# Change in volume per atom and distance to the site's neighbours of point defects in crystals that contain antimony

For 9 point defects in crystals that contain antimony, change in volume per atom and distance to the site's neighbours as calculated with PBE using VASP 6.6.1.

| crystal | crystal structure | defect | change in volume (%) | mean distance to neighbours (Å) |
|---|---|---|---|---|
| Li2NbSbO6 | R3 | Ni-doped, cell of 40 atoms | 1.127 | 2.0884 |
| AlGa2Sb3 | P3m1 | Si-doped, cell of 24 atoms | 0.577 | 2.6765 |
| Al4Ga4Sb5As3 | Cm | Hg-doped, cell of 32 atoms | 0.798 | 2.7314 |
| NiSb2 | Pnnm | Bi-doped, cell of 24 atoms | 0.843 | 2.7509 |
| AlGa5Sb6 | Cm | In-doped, cell of 24 atoms | 1.679 | 2.8187 |
| OsSb2 | Pnnm | Te-doped, cell of 24 atoms | 0.403 | 2.9274 |
| InSb | wurtzite | 12.5% Pb | 2.304 | 3.0140 |
| AlIn2Sb3 | P3m1 | Pb-doped, cell of 24 atoms | 3.005 | 3.0143 |
| KSb2 | C2/m | 8.33% Sr | -1.139 | 3.8637 |

Distance to the site's neighbours ranges from 2.0884 Å for Ni-doped Li2NbSbO6 to 3.8637 Å for KSb2 with 8.33% Sr. Here, knowing distance to the site's neighbours says little about change in volume per atom.